## Crystals of space group P4/nmm: mean nearest-neighbour distance, elastic constant C12 and Debye temperature

The table lists the mean nearest-neighbour distance, elastic constant C12 and Debye temperature of 12 crystals of space group P4/nmm. All values were calculated with SevenNet-0 in SevenNet.

| crystal | mean nearest-neighbour distance (Å) | C12 (GPa) | elastic Debye temperature (K) |
|---|---|---|---|
| ZrCoBC | 1.8520 | 212.2 | 485.99 |
| CoNiPt | 2.5145 | 190.7 | 299.66 |
| ZrSeO | 2.4481 | 149.6 | 371.65 |
| MoO3 | 1.8270 | 148.3 | 497.64 |
| ThCo2Ge2 | 2.5533 | 105.7 | 218.39 |
| ScInN2 | 2.2645 | 101.0 | 545.62 |
| ThSbS | 2.8164 | 97.9 | 206.73 |
| LuHS | 2.4343 | 71.7 | 310.85 |
| NdHS | 2.5993 | 68.3 | 349.63 |
| LaHS | 2.6242 | 59.0 | 328.83 |
| LaPbO | 2.6599 | 48.5 | 157.65 |
| InAuSn | 2.9187 | 46.3 | 89.91 |

The Debye temperature ranges from 89.91 K for InAuSn to 545.62 K for ScInN2. The mean nearest-neighbour distance and the Debye temperature tend to move in opposite directions. A larger mean nearest-neighbour distance mostly goes with a lower Debye temperature. One exception is NdHS. It has a larger mean nearest-neighbour distance than CoNiPt (2.5993 Å against 2.5145 Å), but a higher Debye temperature (349.63 K against 299.66 K). The trend likewise fails for LaHS and ThCo2Ge2. With 2.6242 Å, LaHS has a larger mean nearest-neighbour distance than ThCo2Ge2 at 2.5533 Å. But LaHS has a higher Debye temperature: 328.83 K against 218.39 K.